**Results for crystals that contain boron: minimum direct gaps**

The following values of minimum direct gaps were obtained from HSE06+D3(BJ) calculations in VASP for 8 crystals that contain boron. All calculations use crystal structures that had previously been relaxed with PBE. The mean atomic mass is not a result of the calculations, but follows directly from the formula.

```
crystal	structure	mean atomic mass (u)	minimum direct gap (eV)
B4Sb2AsP	Pm	49	1.2
LaBO3	P2_1/m	40	6.5
BAs	zinc blende	43	4.1
In2BAs2P	I-4m2	70	0.5
KBH4	F-43m	9	7.7
AlB2N3	Cmc2_1	15	5.8
AlB3N4	R3m	14	5.4
BAs	wurtzite	43	2.9
```

- Of all crystals listed, KBH4 has the largest minimum direct gap (7.7 eV), while In2BAs2P has the smallest (0.5 eV).
- As a general tendency, the minimum direct gap is smaller where the mean atomic mass is higher.
- The tendency does not hold for every pair. For LaBO3, the mean atomic mass is higher than for AlB3N4 (40 u and 14 u), but the minimum direct gap is larger (6.5 eV and 5.4 eV).